For 6 crystals of space group Pm-3m that contain oxygen we compute the lattice parameter a and formation energy with vdW-DF-C09, using SIESTA, and collect the results in the table below. We derive the mean atomic mass from the formula alone, not from the calculations.

| crystal | mean atomic mass (u) | a (Å) | formation energy (eV/atom) |
|---|---|---|---|
| ZnCu3O4 | 40.0 | 4.2058 | −0.99 |
| Sc3CuO | 42.9 | 4.2851 | −1.42 |
| Zn3CuO4 | 40.5 | 4.2341 | −1.49 |
| Sc3ZnO | 43.2 | 4.3088 | −1.58 |
| Sr3VO4 | 47.2 | 4.9535 | −2.60 |
| Mg3VO4 | 23.5 | 4.2456 | −2.68 |

For the lattice parameter a, Sr3VO4 marks the upper end of the table at 4.9535 Å, and ZnCu3O4 marks the lower end at 4.2058 Å. Crystals with a larger lattice parameter a mostly have a higher mean atomic mass as well. One exception concerns Mg3VO4 and ZnCu3O4: Mg3VO4 has the larger lattice parameter a, 4.2456 Å compared with 4.2058 Å, but its mean atomic mass, 23.5 u, is lower than the 40.0 u of ZnCu3O4. Zn3CuO4 and Mg3VO4 have nearly the same lattice parameter a, 4.2341 Å and 4.2456 Å, yet their mean atomic mass differs clearly: 40.5 u against 23.5 u.